For 10 crystals that contain hafnium, the minimum direct gaps were calculated with AM05. The calculations were done in Quantum ESPRESSO. The table shows the results. The crystal structures had been relaxed with PBE before these calculations. The mean atomic mass column was not calculated. It comes from the formula of each crystal.

```json
[
  {"crystal": "HfSnO4", "structure": "P-4m2", "mean atomic mass (u)": 60.2, "minimum direct gap (eV)": 1.81},
  {"crystal": "HfO2", "structure": "P2_1/c", "mean atomic mass (u)": 70.2, "minimum direct gap (eV)": 4.12},
  {"crystal": "HfCd4SnO8", "structure": "P2/m", "mean atomic mass (u)": 62.5, "minimum direct gap (eV)": 0.78},
  {"crystal": "ZrHfGe2O8", "structure": "C2/m", "mean atomic mass (u)": 45.2, "minimum direct gap (eV)": 1.31},
  {"crystal": "SrHfO3", "structure": "Cmcm", "mean atomic mass (u)": 62.8, "minimum direct gap (eV)": 3.99},
  {"crystal": "Hf2SiGeO8", "structure": "I-4", "mean atomic mass (u)": 48.8, "minimum direct gap (eV)": 4.53},
  {"crystal": "Rb2HfF6", "structure": "P-3m1", "mean atomic mass (u)": 51.5, "minimum direct gap (eV)": 7.15},
  {"crystal": "HfTiO4", "structure": "P-4m2", "mean atomic mass (u)": 48.4, "minimum direct gap (eV)": 2.40},
  {"crystal": "ZrHfO4", "structure": "P2/c", "mean atomic mass (u)": 55.6, "minimum direct gap (eV)": 4.16},
  {"crystal": "Hf3N2O3", "structure": "Cmcm", "mean atomic mass (u)": 76.4, "minimum direct gap (eV)": 3.44}
]
```

Knowing the mean atomic mass of a crystal in this table does not help much to guess its minimum direct gap. The table spans values of the minimum direct gap from 0.78 eV to 7.15 eV. The top value is found for Rb2HfF6. The bottom value is found for HfCd4SnO8. Calculations of this kind do not show whether all of these crystals can be made. Some of them exist only on paper.